# Table of substitution energy and change in volume per atom: point defects in crystals that contain indium

This table holds substitution energy and change in volume per atom of 16 point defects in crystals that contain indium. Each value is a PET-OMAD-S result from UPET.

| crystal | crystal structure | defect | substitution energy (eV) | change in volume (%) |
|---|---|---|---|---|
| Al3Ga2InN6 | Cm | Si-doped, cell of 24 atoms | -1.138 | -1.847 |
| InAlSb2 | R3m | Si-doped, cell of 28 atoms | 0.952 | -1.828 |
| In3SbAs2 | Pm | Ge-doped, cell of 24 atoms | 0.677 | -1.621 |
| In2Ag9Sn | P2/m | Li-doped, cell of 24 atoms | -0.772 | -0.469 |
| InNi | P6/mmm | Ag-doped, cell of 36 atoms | 1.485 | -0.297 |
| Nb3In | Pm-3n | Ti-doped, cell of 32 atoms | -0.234 | -0.188 |
| InMo6As | Pm-3 | Hg-doped, cell of 32 atoms | 0.509 | -0.078 |
| InSb | zinc blende | Sn-doped, cell of 32 atoms | 0.688 | 0.065 |
| GaInP2 | R3m | Si-doped, +1.5% biaxial strain in the (0001) plane, cell of 28 atoms | 1.210 | 0.297 |
| InCuSe2 | P-4m2 | Sn-doped, cell of 32 atoms | 0.821 | 0.601 |
| In2SbP | R3m | As-doped, cell of 28 atoms | -0.123 | 0.771 |
| LuInAu2 | Heusler | Pb-doped, cell of 32 atoms | 0.518 | 0.813 |
| InP | rock salt | Ge-doped, cell of 32 atoms | 0.572 | 0.865 |
| In3Pd2 | P-3m1 | Pb-doped, cell of 30 atoms | 0.898 | 0.950 |
| In6AsP5 | P3m1 | Se-doped, cell of 36 atoms | -0.433 | 1.042 |
| AlInAsP | Pmm2 | Te-doped, cell of 32 atoms | 0.175 | 2.152 |

Of all entries, Te-doped AlInAsP shows the largest change in volume per atom (2.152 %) and Si-doped Al3Ga2InN6 the smallest (-1.847 %). Here the change in volume per atom varies without a clear connection to the substitution energy.

Split the table into the 5 crystals that contain phosphorus and the rest. The mean change in volume per atom is 1.025 % in the first group and -0.354 % in the second. Compare Ge-doped In3SbAs2 (substitution energy 0.677 eV, change in volume per atom -1.621 %) with Sn-doped InSb (substitution energy 0.688 eV, change in volume per atom 0.065 %). Close in the first, clearly apart in the second.